Using VASP 6.6.1 and r2SCAN, I worked out the density of states near the Fermi level and Fermi velocity of 13 crystals of space group Immm. The results are gathered in the table. Before these calculations, I had relaxed the crystal structures with PBEsol. Unlike the other values, the mean atomic mass comes straight from the chemical formula.

```
crystal  DOS within 0.2 eV of the Fermi level (states/eV per atom)  mean Fermi velocity (×10⁵ m/s)  mean atomic mass (u)
Al2Ni                                                        0.263                            7.61                  37.6
InCd3                                                        0.288                           13.25                 113.0
InBi                                                         0.401                           12.47                 161.9
ZrTaSi2                                                      0.418                            6.54                  82.1
TiTaSi2                                                      0.428                            5.93                  71.2
TaNbSi2                                                      0.436                            8.06                  82.5
TaPd2                                                        0.558                            5.49                 131.3
NbPd2                                                        0.570                            5.98                 101.9
MnFe2Co                                                      0.757                            3.38                  56.4
VNi2                                                         0.812                            3.65                  56.1
Co2Pd                                                        0.997                            3.20                  74.8
Ni2Pd                                                        1.266                            2.92                  74.6
NiRh2                                                        1.581                            2.87                  88.2
```

If I sort the table by Fermi velocity, InCd3 comes out on top at 13.25 ×10⁵ m/s and NiRh2 at the bottom at 2.87 ×10⁵ m/s. I see a general tendency for the density of states near the Fermi level to be lower when the Fermi velocity is higher. It is a tendency, not a law. The rule does not hold for InBi compared with Al2Ni. Its Fermi velocity is higher (12.47 ×10⁵ m/s versus 7.61 ×10⁵ m/s), but its density of states near the Fermi level is higher (0.401 states/eV per atom versus 0.263 states/eV per atom). A second exception involves TaNbSi2 and ZrTaSi2: TaNbSi2 has the higher Fermi velocity (8.06 ×10⁵ m/s against 6.54 ×10⁵ m/s), yet its density of states near the Fermi level of 0.436 states/eV per atom is higher than the 0.418 states/eV per atom of ZrTaSi2.